Longitudinal speed of sound and elastic constant C33 for a set of crystals that contain titanium

Table contents: longitudinal speed of sound and elastic constant C33 of 14 crystals that contain titanium, from CHGNet 0.3.0 calculations performed with the chgnet package.

```json
[
  {"crystal": "NaTiAgWO6 (R3)", "longitudinal speed of sound (km/s)": 4.8, "C33 (GPa)": 157},
  {"crystal": "Ba2TiO4 (I4/mmm)", "longitudinal speed of sound (km/s)": 5.0, "C33 (GPa)": 123},
  {"crystal": "TiAl2BiO6 (R3)", "longitudinal speed of sound (km/s)": 5.1, "C33 (GPa)": 184},
  {"crystal": "Ti2FeRuO6 (R3)", "longitudinal speed of sound (km/s)": 5.7, "C33 (GPa)": 146},
  {"crystal": "Ti2CdNiO6 (R3)", "longitudinal speed of sound (km/s)": 5.9, "C33 (GPa)": 156},
  {"crystal": "La2TiNiO6 (P4/mmm)", "longitudinal speed of sound (km/s)": 6.0, "C33 (GPa)": 262},
  {"crystal": "La2TiFeO6 (P4/mmm)", "longitudinal speed of sound (km/s)": 6.2, "C33 (GPa)": 268},
  {"crystal": "Ti2FeNiO6 (R3)", "longitudinal speed of sound (km/s)": 6.4, "C33 (GPa)": 161},
  {"crystal": "TiTaO4 (R-3m)", "longitudinal speed of sound (km/s)": 6.7, "C33 (GPa)": 351},
  {"crystal": "MgTi2NiO6 (R3)", "longitudinal speed of sound (km/s)": 7.1, "C33 (GPa)": 192},
  {"crystal": "LiTiO2 (P4/mmm)", "longitudinal speed of sound (km/s)": 7.4, "C33 (GPa)": 421},
  {"crystal": "SrTiAl2O6 (P4/mmm)", "longitudinal speed of sound (km/s)": 8.4, "C33 (GPa)": 389},
  {"crystal": "Ca2TiGeO6 (P4/mmm)", "longitudinal speed of sound (km/s)": 8.5, "C33 (GPa)": 305},
  {"crystal": "TiO2 (rutile)", "longitudinal speed of sound (km/s)": 8.8, "C33 (GPa)": 388}
]
```

In most cases the longitudinal speed of sound is higher where the elastic constant C33 is higher. NaTiAgWO6 deviates from this trend: its elastic constant C33 (157 GPa) exceeds that of Ti2FeRuO6 (146 GPa), yet its longitudinal speed of sound (4.8 km/s) is lower than that of Ti2FeRuO6 (5.7 km/s). A further deviation occurs for TiAl2BiO6 and Ti2CdNiO6. With elastic constant C33 values of 184 GPa and 156 GPa, TiAl2BiO6 has the higher elastic constant C33, yet its longitudinal speed of sound (5.1 km/s) is lower than that of Ti2CdNiO6 (5.9 km/s).